Values of mean nearest-neighbour distance, shear modulus and longitudinal speed of sound are given for 13 crystals of space group Fmm2. They were obtained from SevenNet-l3i5 calculations run in SevenNet 0.13.0.

<table>
<tr><th>crystal</th><th>mean nearest-neighbour distance (Å)</th><th>shear modulus (GPa)</th><th>longitudinal speed of sound (km/s)</th></tr>
<tr><td>Fe2SnPb3</td><td>2.8418</td><td>15.7</td><td>3.0</td></tr>
<tr><td>Fe2Sn3Pb</td><td>2.7851</td><td>18.6</td><td>3.3</td></tr>
<tr><td>ZnAg2GeSe2S2</td><td>2.4007</td><td>14.5</td><td>3.7</td></tr>
<tr><td>Li2ZnGeSe2S2</td><td>2.3522</td><td>16.1</td><td>4.1</td></tr>
<tr><td>CdCu2SiSe2S2</td><td>2.2974</td><td>21.7</td><td>4.4</td></tr>
<tr><td>W3SiGe5</td><td>2.6831</td><td>84.5</td><td>5.0</td></tr>
<tr><td>Al2Ga2As3P</td><td>2.4212</td><td>32.0</td><td>5.2</td></tr>
<tr><td>W3Si2Ge4</td><td>2.6664</td><td>92.4</td><td>5.3</td></tr>
<tr><td>Al12Ni2Rh6Ir3Ru</td><td>2.5706</td><td>52.2</td><td>5.4</td></tr>
<tr><td>W3Si4Ge2</td><td>2.6452</td><td>95.9</td><td>5.8</td></tr>
<tr><td>Al12Ni2Rh6IrRu3</td><td>2.5667</td><td>61.8</td><td>5.9</td></tr>
<tr><td>Al2Ga2AsP3</td><td>2.3874</td><td>37.7</td><td>6.0</td></tr>
<tr><td>V4Co2Ni2SiGe3</td><td>2.3608</td><td>35.4</td><td>6.2</td></tr>
</table>

No crystal in the table exceeds V4Co2Ni2SiGe3 in longitudinal speed of sound (6.2 km/s), and none falls below Fe2SnPb3 (3.0 km/s). The table shows a broad positive relation between longitudinal speed of sound and shear modulus: a higher longitudinal speed of sound usually accompanies a higher shear modulus.

Counter to this, V4Co2Ni2SiGe3 combines a higher longitudinal speed of sound than W3Si2Ge4 (6.2 km/s against 5.3 km/s) with a lower shear modulus (35.4 GPa against 92.4 GPa). Averaged over the 3 crystals that contain nickel, the longitudinal speed of sound is 5.8 km/s. The average over the others is 4.6 km/s.